# Elemental crystals and their Fermi velocity and density

We calculated the Fermi velocity and density of 11 elemental crystals with LDA, using VASP 6.6.1. The results are given in the table.

```
crystal  structure  mean Fermi velocity (×10⁵ m/s)  density (g/cm³)
Ni             hcp                            2.17            9.677
Mn             bcc                            3.30            9.010
Pd             bcc                            5.10           12.351
Mo             hcp                            5.23           10.365
Os             hcp                            8.12           22.840
S             Pbam                            8.60            2.807
Cu             bcc                           11.13            9.599
Au        P6_3/mmc                           13.05           19.611
Ag        P6_3/mmc                           13.64           11.146
Ge             hcp                           14.56            6.642
Si             fcc                           18.47            3.310
```

Os has the highest density, at 22.840 g/cm³, and S the lowest, at 2.807 g/cm³. We find no clear link between the density and the Fermi velocity here. Ni and Cu have nearly the same density, 9.677 g/cm³ and 9.599 g/cm³. Their Fermi velocities differ clearly, 2.17 ×10⁵ m/s against 11.13 ×10⁵ m/s.